Calculated lattice parameter a, density, minimum optical phonon frequency and maximum zone-centre phonon frequency without LO shift of crystals of the Cu3Au type

This entry collects the lattice parameter a, density, minimum optical phonon frequency and maximum zone-centre phonon frequency without LO shift of 15 crystals of the Cu3Au type. The values are results of PET-OMat-S calculations performed with UPET 0.3.1.

```
crystal   a (Å)  density (g/cm³)  min. optical phonon at Γ (cm⁻¹)  max. phonon at Γ, no LO shift (cm⁻¹)
Sr3Ca    5.9047            2.443                             77.3                                119.15
Zr3Hf    4.5155            8.155                             91.5                                167.88
ZrCd3    4.4250            8.212                             93.0                                157.18
Ag3Sb    4.2885            9.376                             78.6                                128.04
CoAu3    4.0446           16.309                             73.0                                152.09
ScPt3    4.0040           16.302                            116.5                                220.33
TiPd3    3.9226           10.101                            127.2                                205.03
AgRu3    3.8823           11.666                             62.6                                214.71
YNi3     3.8459            7.735                             96.1                                231.55
Fe3Sn    3.8009            8.656                            134.3                                253.05
Al3Co    3.7874            4.275                            149.2                                398.89
InNi3    3.7323            9.291                            130.0                                245.56
Mn3Ge    3.6563            8.067                            200.4                                306.33
Fe3Si    3.5732            7.120                            215.2                                340.22
MnNi3    3.5565            8.528                            211.1                                287.02
```

- Taken as a whole, the table shows a higher minimum optical phonon frequency for crystals whose maximum zone-centre phonon frequency without LO shift is higher.
- An exception is found in AgRu3 and ZrCd3. The maximum zone-centre phonon frequency without LO shift of AgRu3 is higher (214.71 cm⁻¹ against 157.18 cm⁻¹), but its minimum optical phonon frequency, at 62.6 cm⁻¹, is lower than that of ZrCd3, at 93.0 cm⁻¹.
- The minimum optical phonon frequency ranges from 62.6 cm⁻¹ for AgRu3 to 215.2 cm⁻¹ for Fe3Si.